# Crystals that contain tin: formation energy, density and mean nearest-neighbour distance

Using UPET with PET-OMat-S, we calculated the formation energy, density and mean nearest-neighbour distance of 9 crystals that contain tin. The results are tabulated here. No calculation enters the mean atomic mass, which is fixed by the formula.

```
crystal             formation energy (eV/atom)  density (g/cm³)  mean nearest-neighbour distance (Å)  mean atomic mass (u)
La2AuPt3Sn4 (Amm2)                      −0.770           10.700                                 2.84                153.49
Cu3Au3Sn2 (Amm2)                        −0.019           12.079                                 2.69                127.37
FeRu2Sn3 (Imma)                         −0.070            8.682                                 2.68                102.35
Ru4GeSn (P-6)                            0.243           10.442                                 2.51                 99.27
PbSnS2 (R-3m)                           −0.486            6.227                                 2.95                 97.51
Sn6TeSe2S3 (P2/m)                       −0.374            5.553                                 2.97                 91.17
Cu2AgSn (Pmmn)                           0.036            9.092                                 2.73                 88.42
Ge4SnC (Cm)                              0.436            5.408                                 2.29                 70.21
Ge5SnN8 (F-43m)                          0.056            6.507                                 1.98                 42.42
```

A larger mean nearest-neighbour distance mostly goes with a lower formation energy, though not in every case. Compared with La2AuPt3Sn4, Sn6TeSe2S3 has a larger mean nearest-neighbour distance (2.97 Å versus 2.84 Å) and yet a higher formation energy (−0.374 eV/atom versus −0.770 eV/atom). Likewise, Cu2AgSn shows a larger mean nearest-neighbour distance than FeRu2Sn3 (2.73 Å versus 2.68 Å), while its formation energy (0.036 eV/atom) is higher than that of FeRu2Sn3 (−0.070 eV/atom). The largest mean nearest-neighbour distance in the table belongs to Sn6TeSe2S3 (2.97 Å), the smallest to Ge5SnN8 (1.98 Å).